Calculated volume per atom and density of states near the Fermi level for crystals that contain aluminium

With SCAN in VASP, the volume per atom and density of states near the Fermi level were calculated for 8 crystals that contain aluminium. The results are listed in the table.

```
crystal     structure  volume per atom (Å³)  DOS within 0.2 eV of the Fermi level (states/eV per atom)
Al2CoNi       Heusler                11.566                                                      0.216
AlCu        CsCl type                12.646                                                      0.276
Al3Ni2          P-3m1                13.349                                                      0.248
TiAlPt2        P4/mmm                14.304                                                      0.607
Al3Ru2          P-3m1                15.075                                                      0.334
MgAl2     cubic Laves                18.514                                                      0.329
Al2TeS         P4/mmm                21.321                                                      0.327
SrAl2Si2        P-3m1                22.538                                                      0.090
```

At the top of the range in density of states near the Fermi level stands TiAlPt2, with 0.607 states/eV per atom. At the bottom stands SrAl2Si2, with 0.090 states/eV per atom. No clear tendency links the volume per atom to the density of states near the Fermi level in these data.